Crystals of four elements: calculated density, formation energy and volume per atom

For each of 8 crystals of four elements, the density, formation energy and volume per atom were calculated using PBE as implemented in Quantum ESPRESSO 7.5, and the results are collected in the following table.

\begin{tabular}{lrrr}
\hline
crystal & density (g/cm³) & formation energy (eV/atom) & volume per atom (Å³) \\
\hline
ScTi2CuO6 (I-42m) & 4.7 & -2.515 & 10.7 \\
ScZnGaO4 (R3m) & 5.0 & -2.312 & 11.6 \\
ZrTiPb2O6 (Fm-3m) & 8.0 & -2.337 & 13.5 \\
AuSn2AsO6 (Pmm2) & 7.4 & -0.906 & 13.7 \\
CaOsSO2 (P4/mmm) & 6.2 & -1.244 & 15.7 \\
BaNi2AsP (Cmme) & 6.1 & -0.720 & 19.5 \\
LaAlAu3Ge (P2/m) & 11.1 & -0.562 & 20.7 \\
KNaNbSe2 (P3m1) & 3.9 & -0.649 & 26.9 \\
\hline
\end{tabular}

The values of volume per atom span the interval between 10.7 Å³, for ScTi2CuO6, and 26.9 Å³, for KNaNbSe2. The formation energy and the volume per atom are positively correlated in this set, in that a higher formation energy usually goes together with a larger volume per atom. ScZnGaO4 and ZrTiPb2O6 depart from this trend: ScZnGaO4 has the higher formation energy (−2.312 eV/atom against −2.337 eV/atom), yet its volume per atom is smaller (11.6 Å³ against 13.5 Å³). The mean volume per atom is 13.0 Å³ for the 5 crystals that contain oxygen and 22.4 Å³ for those that do not.

Calculations with PBE generally overestimate volumes slightly, which leads to densities somewhat below the measured ones.